The table below lists the mean nearest-neighbour distance, density and basal-plane phonon-limited resistivity at 300 K of 6 crystals of space group R-3m that contain sulfur, calculated with PBEsol in the unnamed code.

| crystal | mean nearest-neighbour distance (Å) | density (g/cm³) | basal-plane phonon-limited resistivity at 300 K (μΩ cm) |
|---|---|---|---|
| Rh3Sn2S2 | 2.4313 | 8.35 | 180.33 |
| Ni3Sn2S2 | 2.3147 | 7.17 | 34.61 |
| In2Ni3S2 | 2.2995 | 7.13 | 27.32 |
| Sc2SeS | 2.5878 | 4.55 | 28.55 |
| Sc2AsS | 2.6338 | 4.43 | 19.10 |
| Sc2GeS | 2.6419 | 4.33 | 30.67 |

The mean nearest-neighbour distance ranges from 2.2995 Å for In2Ni3S2 to 2.6419 Å for Sc2GeS. The table shows a tendency for the mean nearest-neighbour distance to be smaller in crystals whose density is higher. The comparison of Rh3Sn2S2 with In2Ni3S2 departs from the trend: the density is 8.35 g/cm³ for Rh3Sn2S2 and 7.13 g/cm³ for In2Ni3S2, but the mean nearest-neighbour distance is 2.4313 Å and 2.2995 Å, so Rh3Sn2S2 has the larger value.